### Calculated Debye temperature, bulk modulus, longitudinal speed of sound and elastic constant C11 of crystals that contain boron

For this part of the work we calculated the Debye temperature, bulk modulus, longitudinal speed of sound and elastic constant C11 of 19 crystals that contain boron, using PET-OMat-S as implemented in UPET, and the results are collected in the table below.

```
crystal       structure  elastic Debye temperature (K)  bulk modulus (GPa)  longitudinal speed of sound (km/s)  C11 (GPa)
La3InB            Pm-3m                            183               42.93                                 3.3      64.20
Ga3InBSb5           R3m                            230               47.30                                 3.8      79.88
Li2InBS4            I-4                            325               47.74                                 5.0      71.03
Ga5BAs6            P3m1                            334               65.55                                 4.9     121.42
GaB2SbAs2         I-4m2                            420               88.05                                 5.6     174.39
InBP2             P-4m2                            419               92.77                                 6.0     152.81
BSb            wurtzite                            462               99.32                                 5.9     217.93
B5Sb3As2            R3m                            508              106.18                                 6.3     229.29
B7Sb2As2P3          R3m                            653              127.33                                 7.6     276.81
EuB6              Pm-3m                            634              146.67                                 7.2     410.90
BP          zinc blende                           1021              151.14                                10.9     317.10
Fe5SnB2          I4/mcm                            459              151.34                                 5.7     258.24
ZrB           rock salt                            420              160.99                                 6.4     345.71
VBO3               R-3c                            713              186.85                                 8.7     353.38
Ta2B          CdI2 type                            347              207.35                                 4.8     384.89
AlInB2N4          P-4m2                            822              224.34                                 9.0     435.04
ZrTi3B8          P6/mmm                           1079              242.55                                10.6     597.48
B3PN2             I-4m2                           1317              255.02                                12.7     509.22
TaB2               R-3m                            639              264.94                                 6.8     500.30
```

The elastic constant C11 ranges from 64.20 GPa for La3InB up to 597.48 GPa for ZrTi3B8. As the elastic constant C11 becomes higher, the bulk modulus generally becomes higher as well, though a few crystals may depart from this pattern.

Against this trend, EuB6 combines a higher elastic constant C11 than ZrB (410.90 GPa versus 345.71 GPa) with a bulk modulus that is lower (146.67 GPa versus 160.99 GPa). Taking the mean elastic constant C11 separately, we obtain 125.23 GPa for the 3 crystals that contain gallium and 320.27 GPa for all others.